Calculated values of the gap between filled and empty levels and defect formation energy for 8 point defects in crystals that contain aluminium are summarized below. The calculations used PBE as implemented in VASP 6.6.1.

```
crystal	crystal structure	defect	gap between filled and empty levels (eV)	defect formation energy (eV)
AlN	P6_3/mmc	N vacancy, cell of 47 atoms	0.00	2.85
AlGa2As3	P3m1	Ga-on-Al antisite, cell of 24 atoms	0.41	0.28
Al4SbAsP2	P-42m	As vacancy, cell of 31 atoms	0.00	3.06
Al2Ga3InN6	Cm	Al-on-Ga antisite (site 1 of 3), cell of 24 atoms	1.67	-1.74
Sc2AlN3	I4/mmm	Al-on-Sc antisite, cell of 30 atoms	0.48	1.62
AlGa2As2P	Imm2	P-on-Ga antisite, cell of 30 atoms	0.35	2.44
Al3As2P	Imm2	As-on-P antisite, cell of 30 atoms	1.47	0.29
ScAlN2	C2/m	Sc vacancy, +1% biaxial strain in the (11-20) plane, cell of 35 atoms	0.00	8.22
```

In general, the defect formation energy is lower where the gap between filled and empty levels is larger, with some exceptions. The Al-on-Sc antisite in Sc2AlN3 runs against this trend. Its gap between filled and empty levels is larger than that of the Ga-on-Al antisite in AlGa2As3 (0.48 eV against 0.41 eV), yet its defect formation energy is higher (1.62 eV against 0.28 eV). All defects considered here are neutral. Their energies refer to atoms exchanged with the pure elements.